Computed density of states near the Fermi level and work function for films that contain tungsten

The following table presents calculated values of the density of states near the Fermi level and work function for 8 films that contain tungsten. The calculations were performed in GPAW 26.7.0 with local orbitals with PBEsol.

| crystal | crystal structure | film | DOS within 0.2 eV of the Fermi level (states/eV per atom) | work function (eV) |
|---|---|---|---|---|
| Cs2WCl6(110) | – | 7 Å, Cl at the surface | 1.5 | 4.2 |
| TiWSi2Ge2(110) | F222 | 4.1 Å | 0.5 | 4.3 |
| WSi2(110) | I4/mmm | 11.3 Å | 0.5 | 4.4 |
| WSiGe(010) | Cm | 9.2 Å | 0.6 | 4.5 |
| TaW2Si4Ge2(010) | Cm | 4.6 Å | 0.6 | 4.6 |
| Co2W2SeC(100) | Pmn2_1 | 7.6 Å | 0.8 | 4.8 |
| RuWP2(010) | Pmn2_1 | 5.8 Å | 0.5 | 4.8 |
| Ta2WMo(010) | Immm | 6.9 Å | 0.9 | 4.9 |

The work function does not appear to follow the density of states near the Fermi level in any consistent way across this set of crystals. The 4 crystals that contain silicon have a mean density of states near the Fermi level of 0.6 states/eV per atom, against 0.9 states/eV per atom for the remaining crystals.